Distance to the site's neighbours and change in volume per atom across point defects in crystals that contain boron

Using the unnamed code at the HSE06 level, we have calculated the distance to the site's neighbours and change in volume per atom of 6 point defects in crystals that contain boron, and the table below sets them side by side.

| crystal | crystal structure | defect | mean distance to neighbours (Å) | change in volume (%) |
|---|---|---|---|---|
| UReB4 | Cmmm | Nb-doped, cell of 24 atoms | 2.740 | -1.887 |
| MoB2 | R-3m | V-doped, cell of 24 atoms | 2.288 | -1.088 |
| TiB2 | P6/mmm | 12.5% Nb | 2.392 | 1.080 |
| ScB2 | P6/mmm | Ga-doped, cell of 24 atoms | 2.005 | 5.022 |
| AlB2 | P6/mmm | Sn-doped, cell of 24 atoms | 2.524 | 6.061 |
| BaB6 | Pm-3m | 8.33% Cl | 2.598 | 11.858 |

Comparing the change in volume per atom with the distance to the site's neighbours, we find no clear pattern connecting the two for these crystals. In the table, Nb-doped UReB4 has the largest distance to the site's neighbours and Ga-doped ScB2 the smallest, with values of 2.740 Å and 2.005 Å respectively.